## Table of density of states near the Fermi level and change in volume per atom for point defects in crystals that contain palladium

We use VASP 6.6.1 to calculate, with PBE+D3(BJ), the density of states near the Fermi level and change in volume per atom of 10 point defects in crystals that contain palladium. The table collects the results.

\begin{tabular}{lrrrr}
\hline
crystal & crystal structure & defect & DOS within 0.4 eV of the Fermi level (states/eV per atom) & change in volume (\%) \\
\hline
PdPtTe2 & R3m & S-doped, cell of 28 atoms & 0.48 & -1.7 \\
PdPtSe4 & P2/m & P-doped, cell of 24 atoms & 0.33 & -1.5 \\
PdTeSe & P3m1 & P-doped, cell of 36 atoms & 0.46 & -0.9 \\
PdBi2 & I4/mmm & Sb-doped, −1.2\% biaxial strain in the (001) plane, cell of 27 atoms & 0.39 & -0.4 \\
TiPd2Te4Se2 & P3m1 & Cl-doped, cell of 36 atoms & 0.54 & -0.3 \\
ZrPdWS6 & Cm & Se-doped, cell of 27 atoms & 0.20 & 0.5 \\
PdPtTe2S2 & Pm & Br-doped, cell of 24 atoms & 0.34 & 0.8 \\
Ta2PdS6 & C2/m & Sb-doped, cell of 27 atoms & 0.26 & 1.2 \\
TiPd4Te6Se4 & P3m1 & 16.7\% I & 0.56 & 1.7 \\
PdS2 & Pbca & 25\% Au & 0.38 & 1.8 \\
\hline
\end{tabular}

The change in volume per atom does not follow the density of states near the Fermi level in any clear way across these crystals.